# Crystals of three elements compared by densities of states near the Fermi level

The table lists the densities of states near the Fermi level of 10 crystals of three elements, calculated with PW91 in GPAW. The crystal structures were relaxed beforehand with PBE. The mean atomic mass follows from the formula of each crystal and therefore does not depend on the calculations.

```
crystal                    mean atomic mass (u)  DOS within 0.2 eV of the Fermi level (states/eV per atom)
AlInO3 (cubic perovskite)                 37.96                                                        0.3
AlGaNi2 (P4/mmm)                          53.52                                                        0.4
Zn2GaNi (P4/mmm)                          64.79                                                        0.4
KBa6Sc (P-6m2)                           113.50                                                        2.0
Ga4AsN3 (P3m1)                            49.48                                                        0.1
CoAuSi2 (Pmn2_1)                          78.02                                                        0.4
GaIn2Te3 (Immm)                          113.69                                                        0.4
ScRuP (P-62m)                             59.00                                                        0.3
Hg2BiCl (R3m)                            161.40                                                        0.2
KNiS2 (C2/c)                              40.48                                                        0.6
```

The density of states near the Fermi level is highest for KBa6Sc (2.0 states/eV per atom) and lowest for Ga4AsN3 (0.1 states/eV per atom). Knowing the density of states near the Fermi level of a crystal in this table does not allow a useful estimate of its mean atomic mass.